**Calculated Young's modulus, effective electron mass and minimum optical phonon frequency of crystals of space group P-3m1**

Here we look at 9 crystals of space group P-3m1. Their Young's modulus, effective electron mass and minimum optical phonon frequency, as listed below, are results of calculations with PBE+D3(BJ), performed in VASP 6.6.1.

| crystal | Young's modulus (GPa) | electron mass (mₑ) | min. optical phonon at Γ (cm⁻¹) |
|---|---|---|---|
| In2SeS | 39 | 0.10 | 20.65 |
| GaInS2 | 46 | 0.17 | 21.72 |
| CdH2O2 | 61 | 0.31 | 231.87 |
| Sc2Zn2S5 | 79 | 0.39 | 48.61 |
| PtSnS4 | 72 | 0.41 | 33.32 |
| PtSn2S6 | 67 | 0.42 | 27.13 |
| HfSnS4 | 63 | 0.45 | 24.19 |
| Li2MgO2 | 221 | 0.53 | 314.78 |
| NiO2 | 103 | 0.81 | 480.62 |

The table suggests a connection between Young's modulus and minimum optical phonon frequency. Crystals with a higher Young's modulus usually show a higher minimum optical phonon frequency as well. The trend does not hold for PtSnS4 and CdH2O2. Although the Young's modulus of PtSnS4 is higher (72 GPa compared with 61 GPa), its minimum optical phonon frequency of 33.32 cm⁻¹ is lower than the 231.87 cm⁻¹ of CdH2O2. It is useful to divide the table into two groups. For the 6 crystals that contain sulfur, the mean minimum optical phonon frequency is 29.27 cm⁻¹. For the other crystals it is 342.42 cm⁻¹.